**Calculated minimum optical phonon frequency and density for crystals of three elements**

Here are 11 crystals of three elements. For each I give the minimum optical phonon frequency and density as I calculated them at the PBE level with SIESTA 5.4.2.

\begin{tabular}{lrrr}
\hline
crystal & structure & min. optical phonon at Γ (cm⁻¹) & density (g/cm³) \\
\hline
Lu3PbS4 & Pm-3m & 20.0 & 8.286 \\
Cr3GaN & Pm-3m & 87.6 & 7.112 \\
AlSbP2 & R3m & 53.8 & 3.238 \\
GePbSe4 & Cmmm & -79.8 & 5.602 \\
MgCuO2 & P-6m2 & 213.9 & 4.370 \\
AlInBi2 & R3m & 27.7 & 6.295 \\
LiNbO3 & P4mm & 148.4 & 3.816 \\
CoPt3Si4 & Pm & 58.8 & 10.822 \\
LaAlO3 & cubic perovskite & 153.7 & 6.365 \\
HfTiO4 & P-4m2 & -127.9 & 7.460 \\
TaNb2W & F-43m & 159.8 & 13.028 \\
\hline
\end{tabular}

The spread in density is set by TaNb2W, at 13.028 g/cm³, and AlSbP2, at 3.238 g/cm³. I can't find any clear relation between minimum optical phonon frequency and density in this table. As usual for PBE, the volumes are likely slightly larger than measured and the densities slightly too low. The negative numbers among the phonon frequencies are imaginary frequencies, following the usual convention. Where they appear, the structure isn't stable in this form.